**Computed formation energy, density, net spin moment per atom and mean nearest-neighbour distance across crystals of space group R3m**

Using GPAW with PBEsol, we obtained the formation energy, density, net spin moment per atom and mean nearest-neighbour distance of 17 crystals of space group R3m, listed below.

```
crystal      formation energy (eV/atom)  density (g/cm³)  net moment per atom (μB)  mean nearest-neighbour distance (Å)
KVS2                            -1.0511            3.218                     0.500                               2.5918
MnInCl3                         -0.9095            3.740                     1.000                               2.5859
LaFeAs2O6                       -1.6772            4.366                     0.500                               1.8822
MnInAsSe                        -0.1470            5.106                     1.245                               2.5360
MnZnTe2                         -0.1147            5.382                     1.244                               2.6448
MnCdTeSe                        -0.2203            5.383                     1.250                               2.6183
MnAgBr2                         -0.0744            5.480                     1.051                               2.5162
CoAgBr2                         -0.0032            5.647                     0.506                               2.4431
V2CoNiSi2                       -0.4760            5.809                     0.131                               2.3225
CdCoSe2                         -0.1556            5.999                     0.496                               2.3952
CrCuSe2                         -0.3294            6.159                     0.750                               2.3878
LiFe6Si3Ge                      -0.3665            6.412                     0.816                               2.3856
LiFe6Si2Ge2                     -0.3107            6.866                     0.818                               2.4013
LiFe6SiGe3                      -0.2731            7.310                     0.826                               2.4078
Co3Sn2SeS                       -0.3642            8.042                     0.130                               2.3048
CoPdTeO                         -0.1736            8.197                     0.574                               2.1038
HfVSiC                          -0.5301            8.372                     0.100                               2.2356
```

Crystals with a larger net spin moment per atom tend to have a larger mean nearest-neighbour distance as well. The trend does not hold for LiFe6Si2Ge2 and KVS2. Although LiFe6Si2Ge2 has the larger net spin moment per atom (0.818 μB versus 0.500 μB), its mean nearest-neighbour distance of 2.4013 Å is smaller than the 2.5918 Å of KVS2. Among these crystals, MnCdTeSe has the largest net spin moment per atom (1.250 μB) and HfVSiC the smallest (0.100 μB). On average, the net spin moment per atom is 1.158 μB for the 5 crystals that contain manganese and 0.512 μB for the others. With almost equal net spin moments per atom of 0.500 μB and 0.506 μB, LaFeAs2O6 and CoAgBr2 still differ clearly in mean nearest-neighbour distance: 1.8822 Å against 2.4431 Å. Some of the crystals considered here exist only on paper, and calculations like these cannot show whether all of them can be made.